Below are 8 crystals that contain strontium with their density, band gap and mean nearest-neighbour distance. The values come from calculations with vdW-DF3-opt1, run in Quantum ESPRESSO 7.5. The mean atomic mass comes from the chemical formula, not from the calculations.

| crystal | density (g/cm³) | band gap (eV) | mean atomic mass (u) | mean nearest-neighbour distance (Å) |
|---|---|---|---|---|
| BaSrTl4O4 (P2/m) | 8.638 | 1.4 | 111 | 2.574 |
| SrPbO2 (P4mm) | 7.769 | 1.4 | 82 | 2.369 |
| SrHfO3 (R-3c) | 7.681 | 4.2 | 63 | 2.163 |
| SrPtTeO6 (P312) | 6.583 | 2.0 | 56 | 2.041 |
| BaSrZr2O6 (I-42m) | 5.864 | 3.6 | 50 | 2.216 |
| SrZrO3 (I4/mcm) | 5.469 | 3.7 | 45 | 2.189 |
| SrZrO3 (R-3c) | 5.454 | 3.7 | 45 | 2.174 |
| SrTiO3 (R-3c) | 5.148 | 2.0 | 37 | 2.085 |

Of these crystals, BaSrTl4O4 has the highest density, at 8.638 g/cm³. SrTiO3 has the lowest density, at 5.148 g/cm³. Crystals with a higher density mostly have a higher mean atomic mass too. The density in g/cm³ equals 1.6605 times the mean atomic mass in u, divided by the volume per atom in Å³. The mean density is 5.596 g/cm³ for the 3 crystals that contain zirconium and 7.164 g/cm³ for the rest. The density grows at every step along SrTiO3 5.148 g/cm³, SrZrO3 (R-3c) 5.454 g/cm³, SrHfO3 7.681 g/cm³, where one element moves down its group.